### Calculated mean nearest-neighbour distance and surface energy for films that contain boron

Here 8 films that contain boron appear with their mean nearest-neighbour distance and surface energy, each computed with SevenNet-0 using SevenNet.

```
crystal      crystal structure    film  mean nearest-neighbour distance (Å)  surface energy (J/m²)
B2PN(11-20)                R3m   7.2 Å                               1.6359                    0.2
ThB6(311)                Pm-3m   6.2 Å                               1.8187                    1.5
ThB12(001)               Fm-3m  11.3 Å                               1.7690                    2.0
ZrB2(10-11)             P6/mmm   6.5 Å                               2.0073                    2.3
CoB(001)                  Pnma   3.9 Å                               1.8915                    2.6
Fe2B(101)               I4/mcm   8.0 Å                               2.0615                    2.8
VFeB2(010)                Amm2   6.0 Å                               1.9481                    3.0
W2B(101)                I4/mcm   9.0 Å                               2.1896                    3.4
```

The surface energy peaks at 3.4 J/m² for W2B(101) and bottoms out at 0.2 J/m² for B2PN(11-20). Crystals with a larger mean nearest-neighbour distance mostly have a higher surface energy as well. Compare ThB6(311) with ThB12(001): ThB6(311) has the larger mean nearest-neighbour distance (1.8187 Å versus 1.7690 Å) but the lower surface energy (1.5 J/m² versus 2.0 J/m²).